For 6 point defects in crystals that contain carbon, the maximum gap near the Fermi level, distance to the site's neighbours and change in volume per atom given below were calculated with PBEsol using GPAW.

| crystal | crystal structure | defect | max. gap near the Fermi level (eV) | mean distance to neighbours (Å) | change in volume (%) |
|---|---|---|---|---|---|
| Al2CS | R3m | 25% As | 0.854 | 2.391 | 2.31 |
| Si3GeC2 | C2 | 16.7% As | 0.378 | 2.349 | −0.32 |
| GeB12C2 | Cm | Zn-doped, cell of 30 atoms | 1.144 | 2.164 | 3.42 |
| SiGe3C4 | Cm | 25% Sb | 1.956 | 2.099 | 3.05 |
| SiC | P3m1 | Sb-doped, cell of 40 atoms | 1.621 | 2.058 | 2.12 |
| HfC | P6_3mc | 25% V | 0.396 | 1.993 | −0.41 |

A larger change in volume per atom tends to go with a larger maximum gap near the Fermi level, although not in every case. Take Al2CS with 25% As and Sb-doped SiC. The change in volume per atom of Al2CS with 25% As is larger, 2.31 % against 2.12 %, but its maximum gap near the Fermi level, 0.854 eV, is smaller than that of Sb-doped SiC, 1.621 eV. SiGe3C4 with 25% Sb shows the largest maximum gap near the Fermi level in the table (1.956 eV), while Si3GeC2 with 16.7% As shows the smallest maximum gap near the Fermi level (0.378 eV).